The following table gives the density of states near the Fermi level and work function of 13 films with (110) faces. Every value in it was calculated with HSE06 in the unnamed code. Before these calculations, the structures had been relaxed with another method, namely r2SCAN.

| crystal | crystal structure | film | DOS within 0.2 eV of the Fermi level (states/eV per atom) | work function (eV) |
|---|---|---|---|---|
| Y4HfN5(110) | I4/m | 16.0 Å | 0.213 | 1.89 |
| MoAs2(110) | C2/m | 9.1 Å | 0.375 | 4.73 |
| Ti2N(110) | rutile | 13.9 Å | 0.411 | 3.57 |
| MnRhSb(110) | half-Heusler | 8.5 Å | 0.434 | 4.39 |
| InAs(110) | rock salt | 16.0 Å | 0.454 | 4.74 |
| TaAl5Rh4(110) | P4/mmm | 6.2 Å | 0.458 | 4.56 |
| Sc5GeTe4(110) | I4/m | 12.9 Å | 0.495 | 3.16 |
| Ti4Al5Ag(110) | P4/mmm | 8.0 Å | 0.591 | 4.22 |
| TiAlCu2(110) | Heusler | 4.2 Å | 0.649 | 4.16 |
| Ta8Co(110) | I4/mmm | 13.5 Å | 0.672 | 4.95 |
| Sc5NiAg4(110) | P4/mmm | 9.3 Å | 0.725 | 3.46 |
| Sc6As2S(110) | C2/m | 10.6 Å | 0.757 | 3.41 |
| Zr3AlIn2(110) | P4/mmm | 8.7 Å | 0.766 | 3.87 |

I find the largest work function for Ta8Co(110), at 4.95 eV, and the smallest for Y4HfN5(110), at 1.89 eV. A plot of density of states near the Fermi level against work function for these crystals would show no clear trend. If I average the work function over the 3 crystals that contain scandium, I get 3.34 eV. For the rest the mean is 4.11 eV.